Crystals that contain lithium: minimum direct gap, mean nearest-neighbour distance and effective electron mass

This table holds minimum direct gap, mean nearest-neighbour distance and effective electron mass for 11 crystals that contain lithium. The calculations used r2SCAN as implemented in VASP. The mean atomic mass is not a calculated result. It follows from the formula.

| crystal | structure | minimum direct gap (eV) | mean nearest-neighbour distance (Å) | mean atomic mass (u) | electron mass (mₑ) |
|---|---|---|---|---|---|
| LiInTe2 | R3m | 0.4 | 2.734 | 94.24 | 0.1 |
| Li2AlInTe4 | I-4 | 2.3 | 2.686 | 83.26 | 0.5 |
| LiInSe2 | I4_1/amd | 1.4 | 2.697 | 69.93 | 0.5 |
| LiTaO3 | P4/mbm | 3.2 | 2.054 | 47.18 | 0.5 |
| CsLiSO | P3m1 | 1.3 | 2.151 | 46.98 | 0.7 |
| CsLiZnF4 | P4/mmm | 5.9 | 2.164 | 40.17 | 0.6 |
| CsLi3S2 | P-3m1 | 3.3 | 2.495 | 36.31 | 0.4 |
| K2LiVS4 | Fddd | 1.8 | 2.467 | 33.04 | 1.7 |
| LiAlC2O6 | R-3 | 6.0 | 1.437 | 15.39 | 1.1 |
| Li2S | Pn-3m | 3.7 | 2.258 | 15.31 | 0.4 |
| Li2O | Pn-3m | 3.8 | 1.795 | 9.96 | 0.6 |

A higher mean atomic mass tends to go with a smaller minimum direct gap. Not all crystals follow this. Li2AlInTe4 has a higher mean atomic mass than CsLiSO, 83.26 u against 46.98 u. Its minimum direct gap, 2.3 eV, is still larger than the 1.3 eV of CsLiSO.

In minimum direct gap, LiInTe2 sits at the bottom with 0.4 eV. LiAlC2O6 sits at the top with 6.0 eV. The 3 crystals that contain indium have a mean minimum direct gap of 1.4 eV. For the others, the mean is 3.6 eV.